**Calculated maximum zone-centre phonon frequency without LO shift, bulk modulus, formation energy and shear modulus of crystals that contain titanium**

Listed below are the maximum zone-centre phonon frequency without LO shift, bulk modulus, formation energy and shear modulus of 14 crystals that contain titanium. All values were obtained from calculations with SevenNet-0 in SevenNet.

```json
[
  {"crystal": "CsTiSeO", "structure": "Pmm2", "max. phonon at Γ, no LO shift (cm⁻¹)": 412.5, "bulk modulus (GPa)": 36, "formation energy (eV/atom)": -1.655, "shear modulus (GPa)": 9},
  {"crystal": "TiAl8CoCu2", "structure": "P422", "max. phonon at Γ, no LO shift (cm⁻¹)": 315.4, "bulk modulus (GPa)": 99, "formation energy (eV/atom)": -0.275, "shear modulus (GPa)": 12},
  {"crystal": "Zr2TiC", "structure": "P6_3/mmc", "max. phonon at Γ, no LO shift (cm⁻¹)": 536.2, "bulk modulus (GPa)": 105, "formation energy (eV/atom)": -0.378, "shear modulus (GPa)": 29},
  {"crystal": "LiYTi2O6", "structure": "Pmn2_1", "max. phonon at Γ, no LO shift (cm⁻¹)": 751.2, "bulk modulus (GPa)": 127, "formation energy (eV/atom)": -3.095, "shear modulus (GPa)": 57},
  {"crystal": "HfTiSi4", "structure": "P2/c", "max. phonon at Γ, no LO shift (cm⁻¹)": 323.7, "bulk modulus (GPa)": 137, "formation energy (eV/atom)": -0.570, "shear modulus (GPa)": 53},
  {"crystal": "ZrHfTi2Si4", "structure": "Pm", "max. phonon at Γ, no LO shift (cm⁻¹)": 380.1, "bulk modulus (GPa)": 140, "formation energy (eV/atom)": -0.835, "shear modulus (GPa)": 63},
  {"crystal": "Zr2TiWSi4", "structure": "Pm", "max. phonon at Γ, no LO shift (cm⁻¹)": 381.7, "bulk modulus (GPa)": 146, "formation energy (eV/atom)": -0.715, "shear modulus (GPa)": 51},
  {"crystal": "Ti3V3Si2Ge", "structure": "P-6", "max. phonon at Γ, no LO shift (cm⁻¹)": 411.6, "bulk modulus (GPa)": 161, "formation energy (eV/atom)": -0.642, "shear modulus (GPa)": 52},
  {"crystal": "LaTiFe4Si4", "structure": "C2/m", "max. phonon at Γ, no LO shift (cm⁻¹)": 447.7, "bulk modulus (GPa)": 162, "formation energy (eV/atom)": -0.581, "shear modulus (GPa)": 47},
  {"crystal": "BaSrHfTiO6", "structure": "P4/nmm", "max. phonon at Γ, no LO shift (cm⁻¹)": 842.3, "bulk modulus (GPa)": 162, "formation energy (eV/atom)": -3.266, "shear modulus (GPa)": 98},
  {"crystal": "TiCo2RuSi4", "structure": "R-3m", "max. phonon at Γ, no LO shift (cm⁻¹)": 390.1, "bulk modulus (GPa)": 180, "formation energy (eV/atom)": -0.568, "shear modulus (GPa)": 51},
  {"crystal": "TiTaMo2", "structure": "Imm2", "max. phonon at Γ, no LO shift (cm⁻¹)": 207.8, "bulk modulus (GPa)": 207, "formation energy (eV/atom)": -0.300, "shear modulus (GPa)": 37},
  {"crystal": "Ti2NbN3", "structure": "C2/m", "max. phonon at Γ, no LO shift (cm⁻¹)": 552.6, "bulk modulus (GPa)": 265, "formation energy (eV/atom)": -1.512, "shear modulus (GPa)": 98},
  {"crystal": "Ti6CN5", "structure": "Cmmm", "max. phonon at Γ, no LO shift (cm⁻¹)": 576.2, "bulk modulus (GPa)": 277, "formation energy (eV/atom)": -1.663, "shear modulus (GPa)": 154}
]
```

As a rule, the crystals with the higher maximum zone-centre phonon frequency without LO shift are those with the lower formation energy. This does not hold for Zr2TiC and ZrHfTi2Si4. The maximum zone-centre phonon frequency without LO shift of Zr2TiC is higher (536.2 cm⁻¹ against 380.1 cm⁻¹), but its formation energy is higher (-0.378 eV/atom against -0.835 eV/atom). A mean maximum zone-centre phonon frequency without LO shift of 668.7 cm⁻¹ is found for the 3 crystals that contain oxygen, compared with 411.2 cm⁻¹ for the rest.

Whether each of these crystals can actually be made is not established by such calculations. Some are known only on paper.